Crystals of space group P4/nmm and their calculated formation energies

The following table reports calculated values of the formation energies for 12 crystals of space group P4/nmm, obtained at the RPA@r2SCAN level in VASP. All crystals were first relaxed at the r2SCAN level, and these structures were then used throughout. Only the mean atomic mass is independent of the calculations, being determined by the formula alone.

```
crystal  mean atomic mass (u)  formation energy (eV/atom)
CaCdO2                     46                       -2.26
TiAu                      122                       -0.44
MgHF                       15                       -1.90
TaAu                      189                       -0.07
HfInN2                     80                       -0.74
CaHF                       20                       -2.40
HgHF                       74                       -0.26
NbPd                      100                       -0.33
NiSiGe                     53                       -0.14
SrHF                       36                       -2.40
CaFePF                     36                       -2.04
NaZnP                      40                       -0.54
```

Taken together, the entries show the mean atomic mass growing with the formation energy in most cases, so that a higher formation energy mostly goes with a higher mean atomic mass. One pair that goes against it is NiSiGe and TiAu. Although NiSiGe has the higher formation energy, -0.14 eV/atom compared with -0.44 eV/atom, its mean atomic mass of 53 u is lower than the 122 u of TiAu.